### Computed elastic constant C12, formation energy and elastic constant C11 across crystals of space group Fm-3m

Listed are 11 crystals of space group Fm-3m together with their elastic constant C12, formation energy and elastic constant C11. The numbers come from calculations with MACE-MPA-0, run in MACE 0.3.16.

| crystal | C12 (GPa) | formation energy (eV/atom) | C11 (GPa) |
|---|---|---|---|
| Ba3Sb | 19.66 | -0.285 | 1 |
| Cd6Mo | 60.62 | 0.176 | 109 |
| Ba2YNbO6 | 76.27 | -3.192 | 245 |
| CsLaTa2O6 | 103.64 | -2.732 | 330 |
| La2ScTiO6 | 110.28 | -3.436 | 318 |
| Ti3Ta | 116.54 | 0.083 | 109 |
| LaYGa2O6 | 125.92 | -2.684 | 316 |
| TaNb3 | 133.21 | 0.001 | 229 |
| Fe3Sn | 146.00 | 0.088 | 191 |
| FeCu3 | 153.66 | 0.189 | 148 |
| Ni7Cu | 165.35 | 0.020 | 268 |

At 0.189 eV/atom, FeCu3 tops the table in formation energy, while La2ScTiO6 sits at the bottom with -3.436 eV/atom. As a rough rule in this set, the higher the formation energy, the lower the elastic constant C11, with some pairs breaking the pattern. Compare Fe3Sn with Ba3Sb. The formation energy is 0.088 eV/atom for Fe3Sn and -0.285 eV/atom for Ba3Sb, so Fe3Sn has the higher formation energy. Even so, its elastic constant C11 is higher: 191 GPa against 1 GPa. A further case is LaYGa2O6 compared with Ba2YNbO6: LaYGa2O6 has a higher formation energy, -2.684 eV/atom against -3.192 eV/atom, but an elastic constant C11 that is higher, 316 GPa against 245 GPa. The 4 crystals that contain oxygen have a mean formation energy of -3.011 eV/atom. The others average 0.039 eV/atom.